# Lattice parameter a and formation energy of crystals of space group Pm-3

This table gives calculated values of lattice parameter a and formation energy for 7 crystals of space group Pm-3. The calculations were done with PBE in VASP. Bear in mind that the mean atomic mass needs no calculation of this kind, since it comes straight from the formula.

| crystal | mean atomic mass (u) | a (Å) | formation energy (eV/atom) |
|---|---|---|---|
| Na7W | 43 | 6.153 | 0.835 |
| Nb6InSn | 99 | 5.319 | −0.074 |
| Nb6HgSn | 110 | 5.307 | −0.002 |
| Nb6GaPb | 104 | 5.277 | −0.016 |
| Nb6GaSn | 93 | 5.249 | −0.164 |
| Nb6GaSb | 94 | 5.241 | −0.218 |
| Nb6GaGe | 87 | 5.170 | −0.237 |

Broadly speaking, where the lattice parameter a is larger, the formation energy is higher as well. Compare Nb6InSn with Nb6HgSn. Although Nb6InSn has the larger lattice parameter a of the two (5.319 Å and 5.307 Å), its formation energy of −0.074 eV/atom is lower than the −0.002 eV/atom of Nb6HgSn. Only one element differs along the series Nb6GaGe 5.170 Å, Nb6GaSn 5.249 Å, Nb6GaPb 5.277 Å, each time taking the next element down the same group, and each step brings a rise in the lattice parameter a.